The table below holds 8 films that contain titanium. Its columns give the surface energy and work function. The values come from calculations with PBE in Quantum ESPRESSO.

| crystal | crystal structure | film | surface energy (J/m²) | work function (eV) |
|---|---|---|---|---|
| TiNbRu2(110) | P4/mmm | 4.4 Å | 2.15 | 4.29 |
| TiNbB2(010) | Amm2 | 8.2 Å | 3.51 | 3.89 |
| TiH2(111) | fluorite | 23.0 Å | 1.30 | 4.14 |
| TiAlC2(10-10) | R-3m | 4.4 Å | 2.28 | 3.75 |
| HfTiN2(010) | Pmmn | 4.4 Å | 1.37 | 2.85 |
| TiSi2(001) | Cmcm | 7.2 Å | 1.62 | 4.44 |
| Hf2TiCN2(10-10) | P-3m1 | 11.0 Å | 2.73 | 3.67 |
| Ti3MoN2(100) | Imm2 | 4.2 Å | 1.76 | 3.44 |

Compare the work function with the surface energy. No clear pattern connects the two in this table.